The following table gives the formation energy, minimum direct gap, volume per atom and density for 20 crystals of space group C2. Every entry is the result of a PBEsol calculation performed with the unnamed code.

<table>
<tr><th>crystal</th><th>formation energy (eV/atom)</th><th>minimum direct gap (eV)</th><th>volume per atom (Å³)</th><th>density (g/cm³)</th></tr>
<tr><td>Si2CO6</td><td>-2.21</td><td>6.3</td><td>10.32</td><td>2.9</td></tr>
<tr><td>AlGaP2O8</td><td>-2.43</td><td>4.9</td><td>14.68</td><td>2.7</td></tr>
<tr><td>HfSiO4</td><td>-2.99</td><td>4.6</td><td>19.99</td><td>3.7</td></tr>
<tr><td>Na3LiNb4O12</td><td>-2.53</td><td>3.9</td><td>13.47</td><td>3.9</td></tr>
<tr><td>Ge2CO6</td><td>-1.44</td><td>3.8</td><td>11.13</td><td>4.2</td></tr>
<tr><td>Li2ZnSiSe2S2</td><td>-0.91</td><td>2.3</td><td>20.30</td><td>3.4</td></tr>
<tr><td>Li2In2SeS3</td><td>-0.93</td><td>2.0</td><td>23.20</td><td>3.7</td></tr>
<tr><td>Zn5Te2S3</td><td>-0.62</td><td>1.5</td><td>22.34</td><td>5.0</td></tr>
<tr><td>ZnCd2S3</td><td>-0.70</td><td>1.3</td><td>22.70</td><td>4.7</td></tr>
<tr><td>Al3InAs2N2</td><td>-0.57</td><td>1.1</td><td>16.60</td><td>4.7</td></tr>
<tr><td>NaLiIn4Ag2S8</td><td>-0.67</td><td>1.1</td><td>24.14</td><td>4.1</td></tr>
<tr><td>Al3InSb2As2</td><td>-0.23</td><td>1.0</td><td>27.02</td><td>4.5</td></tr>
<tr><td>Mg2Cd2HgTeSe4</td><td>-0.69</td><td>0.9</td><td>28.66</td><td>5.3</td></tr>
<tr><td>AlGaCu2Se2S2</td><td>-0.62</td><td>0.9</td><td>19.69</td><td>4.7</td></tr>
<tr><td>ZnAg2SiSe2S2</td><td>-0.40</td><td>0.8</td><td>21.69</td><td>5.1</td></tr>
<tr><td>AlGaAg2As2I2</td><td>-0.18</td><td>0.6</td><td>28.15</td><td>5.3</td></tr>
<tr><td>Cd2Si2Sb3P</td><td>0.03</td><td>0.4</td><td>27.25</td><td>5.2</td></tr>
<tr><td>LiTaP3HO10</td><td>-2.01</td><td>0.3</td><td>13.95</td><td>3.3</td></tr>
<tr><td>Si5Sn7</td><td>0.12</td><td>0.2</td><td>28.00</td><td>4.8</td></tr>
<tr><td>Cd2Sn2AsP3</td><td>-0.09</td><td>0.2</td><td>25.73</td><td>5.1</td></tr>
</table>

I have separated the 6 crystals that contain oxygen from the rest. Their mean minimum direct gap is 4.0 eV, against 1.0 eV for the others. On the whole, crystals with a higher formation energy have a smaller minimum direct gap, although there are exceptions. Consider Zn5Te2S3 and LiTaP3HO10. The formation energy is -0.62 eV/atom for Zn5Te2S3 and -2.01 eV/atom for LiTaP3HO10, so Zn5Te2S3 has the higher formation energy. Its minimum direct gap, however, is larger: 1.5 eV, as against 0.3 eV.